Calculations with PBE in VASP gave net spin moment per atom outside the frozen 4f shells and formation energy for 10 crystals of space group I4/mmm that contain cobalt. The results are listed below. The mean atomic mass is not a calculated result. It follows from the formula.

```
crystal	mean atomic mass (u)	net moment per atom, without frozen 4f (μB)	formation energy (eV/atom)
DyFe8Co4	65	1.8	-0.026
Ho2Co6As5	81	0.2	-0.553
PrMn8Co4	63	0.1	0.033
TbAl8Co4	47	0.0	-0.510
Ho8Lu4Co3Pb2	154	0.0	-0.261
La4PrCo10P10	64	0.1	-1.010
Tm2Co5Sn9	106	0.3	-0.040
PrIn8Co4	100	0.0	-0.015
NdAl8Co4	46	0.0	-0.483
Dy12In3Co2	142	0.0	-0.271
```

Here the formation energy says little about the mean atomic mass. No clear trend is seen.